**Calculated mean nearest-neighbour distance, density of states near the Fermi level and density of crystals of space group P6/mmm**

This table presents the mean nearest-neighbour distance, density of states near the Fermi level and density of 8 crystals of space group P6/mmm. The values were computed with WC using Quantum ESPRESSO.

| crystal | mean nearest-neighbour distance (Å) | DOS within 0.2 eV of the Fermi level (states/eV per atom) | density (g/cm³) |
|---|---|---|---|
| ScCo3B2 | 2.1545 | 0.5 | 6.8 |
| ScFe3B2 | 2.1803 | 0.8 | 6.3 |
| ScNi3B2 | 2.1869 | 0.6 | 6.6 |
| Ti | 2.6726 | 1.0 | 4.8 |
| LaCu2 | 2.6745 | 0.6 | 7.5 |
| LaPd5 | 2.7402 | 0.8 | 10.3 |
| LaAu2 | 2.9131 | 0.8 | 12.6 |
| LaAg2 | 2.9414 | 0.9 | 8.4 |

The mean nearest-neighbour distance is largest for LaAg2, with 2.9414 Å, and smallest for ScCo3B2, with 2.1545 Å. A higher density is usually accompanied by a larger mean nearest-neighbour distance in this table. Not every crystal fits. ScCo3B2 has a higher density than Ti (6.8 g/cm³ against 4.8 g/cm³), but a smaller mean nearest-neighbour distance (2.1545 Å against 2.6726 Å).